Listed below are 11 crystals with the antifluorite structure with their band gaps, as obtained from PW91 calculations in PySCF 2.15.1. The crystal structures used here had been relaxed beforehand with PBEsol. No calculation is required for the mean atomic mass, which is fixed by the formula.

| crystal | mean atomic mass (u) | band gap (eV) |
|---|---|---|
| In2Au | 142.20 | 0.000 |
| K2Pt | 91.09 | 1.406 |
| K2Te | 68.60 | 2.219 |
| Na2Te | 57.86 | 1.986 |
| K2Se | 52.39 | 2.282 |
| Ti2Co | 51.56 | 0.000 |
| Na2Se | 41.65 | 2.062 |
| K2S | 36.75 | 2.545 |
| Na2S | 26.01 | 2.486 |
| Na2O | 20.66 | 2.016 |
| Li2O | 9.96 | 5.281 |

A steady fall of the band gap is found along the series K2S 2.545 eV, K2Se 2.282 eV, K2Te 2.219 eV, in which a single element is replaced by the next one down its group. The mean atomic mass and the band gap largely run in opposite directions: the larger the band gap, the lower the mean atomic mass in most cases. Against this tendency, the mean atomic mass of K2Te (68.60 u) is higher than that of Ti2Co (51.56 u), even though the band gap of K2Te (2.219 eV) is larger than that of Ti2Co (0.000 eV).